The mean nearest-neighbour distance and elastic constant C13 given here for 17 crystals of space group P3m1 were calculated, with PBE as the method and CP2K 2026.2 as the code.

```
crystal	mean nearest-neighbour distance (Å)	C13 (GPa)
ScAlN2	1.95	118.8
InAlN2	1.97	84.3
Al2GaP2N	2.15	46.6
AlIn2P2N	2.31	44.8
Ge3C	2.16	38.6
GaInP2	2.45	32.1
Cd4TeSeS2	2.65	30.8
Al3SbAs2	2.51	29.4
GaAlAs2	2.49	27.4
Cd2TeSe	2.74	25.8
Al2SbAs	2.55	25.6
SiGe4Sn	2.50	24.9
In2SbP	2.67	23.7
CdHg2Te3	2.89	22.4
Ge7Sn	2.53	21.7
LiInS2	2.44	15.9
Pb2SeS	2.94	10.6
```

The elastic constant C13 ranges from 10.6 GPa for Pb2SeS to 118.8 GPa for ScAlN2. In most cases, the crystal with the larger mean nearest-neighbour distance has the lower elastic constant C13.

Compare Cd4TeSeS2 and LiInS2: Cd4TeSeS2 has a larger mean nearest-neighbour distance, 2.65 Å against 2.44 Å, and still its elastic constant C13 of 30.8 GPa is higher than the 15.9 GPa of LiInS2. The tendency also fails for Cd2TeSe and Ge7Sn. Although the mean nearest-neighbour distance of Cd2TeSe (2.74 Å) is larger than that of Ge7Sn (2.53 Å), the elastic constant C13 of Cd2TeSe (25.8 GPa) is higher than that of Ge7Sn (21.7 GPa).